The table below lists the minimum direct gap, formation energy and effective hole mass of 10 crystals that contain iodine, calculated at the rev-vdW-DF2 level with VASP. Mean atomic mass is included for reference. It is set by the formula and is not a calculated quantity.

\begin{tabular}{lrrrrr}
\hline
crystal & structure & minimum direct gap (eV) & formation energy (eV/atom) & mean atomic mass (u) & hole mass (mₑ) \\
\hline
GeBi2Sb2I2 & R-3m & 0.3 & -0.23 & 141.13 & 0.1 \\
Ag2PbPI & P3m1 & 0.7 & -0.15 & 116.16 & 0.3 \\
AsSI & Pnma & 1.5 & -0.38 & 77.96 & 0.5 \\
SrPbAsI & R3m & 1.5 & -1.11 & 124.16 & 0.6 \\
SrGeI2F2 & R-3m & 2.2 & -1.80 & 75.34 & 0.7 \\
MgZnI4 & P2/m & 2.2 & -1.08 & 99.55 & 0.7 \\
HgAsI2N & Amm2 & 1.2 & 0.18 & 108.66 & 0.8 \\
SnI2 & Pnma & 1.9 & -0.80 & 124.17 & 1.0 \\
CaPb2I6 & P3m1 & 2.3 & -1.28 & 135.10 & 1.0 \\
Ge3SnI8 & P-6m2 & 1.9 & -0.56 & 112.65 & 1.1 \\
\hline
\end{tabular}

Of the crystals listed, CaPb2I6 has the largest minimum direct gap (2.3 eV) and GeBi2Sb2I2 the smallest (0.3 eV). The data suggest that the formation energy is generally lower for crystals with a larger minimum direct gap. Compare HgAsI2N with GeBi2Sb2I2: minimum direct gap 1.2 eV against 0.3 eV, formation energy 0.18 eV/atom against -0.23 eV/atom. Here the larger minimum direct gap comes with a higher formation energy, contrary to the tendency. SnI2 and SrPbAsI should be flagged as well. In spite of the larger minimum direct gap of SnI2 (1.9 eV, compared with 1.5 eV for SrPbAsI), the formation energy of SnI2 is higher, at -0.80 eV/atom against -1.11 eV/atom.